The table below collects the change in volume per atom and distance to the site's neighbours for 8 point defects in crystals that contain gallium, computed with PBEsol in Quantum ESPRESSO.

```
crystal      crystal structure                      defect  change in volume (%)  mean distance to neighbours (Å)
GaInSb2                  P-4m2                      25% Ge                  -0.9                             2.70
Ga3Ru                 P4_2/mnm                    8.33% Pb                   2.9                             2.69
Al3GaSbAs2P                 Pm  Cd-doped, cell of 32 atoms                   0.6                             2.63
GaInP2                      Cm                    16.7% Hf                   0.3                             2.49
GaTlAsP                   Pmm2                      25% Si                   0.5                             2.38
Al2GaN3                   P3m1   S-doped, cell of 24 atoms                   5.6                             2.25
Al3GaIn2N6                  Cm                    11.1% Hg                   2.6                             2.25
GaIn5N6                   P3m1  Zn-doped, cell of 36 atoms                  -1.5                             2.03
```

Here the change in volume per atom doesn't say much about the distance to the site's neighbours, and the two don't line up in any clear way. Of all the crystals here, S-doped Al2GaN3 gives the largest change in volume per atom, 5.6 %, and Zn-doped GaIn5N6 the smallest change in volume per atom, -1.5 %. The 3 crystals that contain aluminium have a mean change in volume per atom of 2.9 %, and the rest a mean of 0.3 %.